**Computed density of states near the Fermi level and defect formation energy of selected copper vacancies**

We report calculated density of states near the Fermi level and defect formation energy for 13 copper vacancies. Calculations used PBEsol in VASP 6.6.1.

```
crystal,crystal structure,defect,DOS within 0.4 eV of the Fermi level (states/eV per atom),defect formation energy (eV)
Al3Ni2Cu,Cmmm,"Cu vacancy, cell of 23 atoms",0.32,0.38
Al3Cu2,Immm,"Cu vacancy, cell of 34 atoms",0.36,0.48
AlCu6Sn,Pmm2,"Cu vacancy (site 2 of 4), cell of 31 atoms",0.30,0.76
La4Cu3Bi8,P-4m2,"Cu vacancy (site 2 of 3), cell of 29 atoms",0.45,-0.02
NbCu2,cubic Laves,"Cu vacancy, cell of 23 atoms",1.26,1.48
Al8Cu3Pt,C222,"Cu vacancy (site 2 of 3), cell of 35 atoms",0.38,1.10
Cu6SeS5,P3m1,"Cu vacancy (site 1 of 6), cell of 35 atoms",0.36,0.85
CoCu,WC type,"Cu vacancy, cell of 35 atoms",1.06,1.27
AlCuRu,Fmmm,"Cu vacancy, cell of 23 atoms",0.62,0.68
AlCu2Ag2,I4mm,"Cu vacancy (8-fold site), cell of 24 atoms",0.27,0.53
CoCuAg2,Cm,"Cu vacancy (next to 5 Ag, 2 Co and 5 Cu), cell of 23 atoms",0.95,1.12
NiCu,R-3m,"Cu vacancy, cell of 31 atoms",1.26,1.48
Cu8Sb3As,P4mm,"Cu vacancy (site 3 of 6), cell of 23 atoms",0.33,0.19
```

The density of states near the Fermi level averages 0.38 states/eV per atom over the 6 entries that contain aluminium and 0.81 states/eV per atom over all other entries. A higher density of states near the Fermi level is mostly accompanied by a higher defect formation energy.

For the Cu vacancy in La4Cu3Bi8 and the Cu vacancy in AlCu6Sn the trend does not hold: the Cu vacancy in La4Cu3Bi8 has the higher density of states near the Fermi level (0.45 states/eV per atom, 0.30 states/eV per atom for the Cu vacancy in AlCu6Sn), and its defect formation energy of −0.02 eV is lower than the 0.76 eV of the Cu vacancy in AlCu6Sn. The Cu vacancy in Cu8Sb3As and the Cu vacancy in AlCu2Ag2 also depart from the trend. The Cu vacancy in Cu8Sb3As has the higher density of states near the Fermi level (0.33 states/eV per atom against 0.27 states/eV per atom), but its defect formation energy is lower than that of the Cu vacancy in AlCu2Ag2 (0.19 eV against 0.53 eV).